This table collects the Fermi velocity and density of states near the Fermi level of 9 crystals that contain lanthanum. The values come from WC calculations carried out in FLEUR. Relaxation of the structures was done separately, with r2SCAN, before the present calculations.

```
crystal                mean Fermi velocity (×10⁵ m/s)  DOS within 0.2 eV of the Fermi level (states/eV per atom)
LaHfN2 (R-3m)                                   6.904                                                       0.28
LaTe (rock salt)                                6.076                                                       0.74
LaH2 (fluorite)                                 4.947                                                       0.33
LaAg (CsCl type)                                4.458                                                       1.08
LaHg (CsCl type)                                3.140                                                       1.46
Li3La (Fm-3m)                                   2.067                                                       1.24
LaPdSn (half-Heusler)                           1.873                                                       1.73
Li3La (P4/mmm)                                  1.694                                                       1.64
Li3La (Cu3Au type)                              1.278                                                       1.63
```

The highest density of states near the Fermi level in the table belongs to LaPdSn (1.73 states/eV per atom), the lowest to LaHfN2 (0.28 states/eV per atom). The Fermi velocity and the density of states near the Fermi level broadly move in opposite directions across the table. LaPdSn and Li3La (Cu3Au type) depart from this. LaPdSn has the higher Fermi velocity (1.873 ×10⁵ m/s against 1.278 ×10⁵ m/s), yet its density of states near the Fermi level is higher (1.73 states/eV per atom against 1.63 states/eV per atom).